# Computed outward shift of the neighbours, gap between filled and empty levels and defect formation energy across point defects in crystals that contain silicon

The table below lists the outward shift of the neighbours, gap between filled and empty levels and defect formation energy of 9 point defects in crystals that contain silicon. I calculate all values with PBEsol in VASP 6.6.1.

```
crystal,crystal structure,defect,mean outward shift of neighbours (Å),gap between filled and empty levels (eV),defect formation energy (eV)
ZnSiAs2,I2_12_12_1,"Zn vacancy, −1% biaxial strain in the (100) plane, cell of 31 atoms",-0.3,0.00,2.06
Si3Ge3N8,P-6,"N vacancy (next to 3 Ge), cell of 27 atoms",-0.1,0.00,3.13
ZnSiN2,P3m1,"Zn vacancy, −0.75% biaxial strain in the (0001) plane, cell of 35 atoms",0.0,0.00,3.09
Si2GeN4,P2_1/m,"N vacancy (site 2 of 4), cell of 27 atoms",-0.1,0.00,3.63
Si5Ge,C2/m,"Ge vacancy, cell of 23 atoms",0.2,0.40,3.04
Zr3Si3N8,R3,"Si vacancy, cell of 27 atoms",0.4,0.53,6.68
Si5SnC6,C2,"Si-on-C antisite (site 3 of 3), cell of 36 atoms",0.3,0.75,3.05
Si4GeC5,P3m1,"Ge-on-Si antisite (site 4 of 4), cell of 40 atoms",0.1,1.57,1.28
CdSi2SnO6,C2/c,"Sn-on-Cd antisite, cell of 40 atoms",0.2,2.62,0.64
```

As a rule, though not a strict one, a crystal with a larger outward shift of the neighbours also has a larger gap between filled and empty levels. Compare the Si vacancy in Zr3Si3N8 with the Sn-on-Cd antisite in CdSi2SnO6. The outward shift of the neighbours is 0.4 Å for the Si vacancy in Zr3Si3N8 and 0.2 Å for the Sn-on-Cd antisite in CdSi2SnO6. The gap between filled and empty levels is 0.53 eV and 2.62 eV. So the Si vacancy in Zr3Si3N8 has the larger outward shift of the neighbours and yet the smaller gap between filled and empty levels. The mean gap between filled and empty levels is 0.13 eV among the crystals that contain nitrogen (there are 4) and 1.07 eV among the others.

Each defect is neutral, and its energy is for atoms exchanged with the pure elements.